Table of minimum direct gaps, crystals of space group P2/m that contain oxygen

The table lists 7 crystals of space group P2/m that contain oxygen with their minimum direct gaps, calculated with HSE06 in VASP. The crystal structures had been relaxed beforehand with PBEsol. Unlike the other columns, the mean atomic mass is fixed by the formula.

| crystal | mean atomic mass (u) | minimum direct gap (eV) |
|---|---|---|
| HfTi3O8 | 37.5 | 3.5 |
| ZrHf2TiO8 | 52.0 | 4.0 |
| ZrHf2GeO8 | 54.1 | 4.3 |
| Mg4GeSnO8 | 29.8 | 4.9 |
| Hf2GeSnO8 | 56.4 | 3.7 |
| ScAlCu2O4 | 32.9 | 3.5 |
| ScIn3Cu4O8 | 48.2 | 2.2 |

The minimum direct gap is of no clear help in judging the mean atomic mass for these crystals.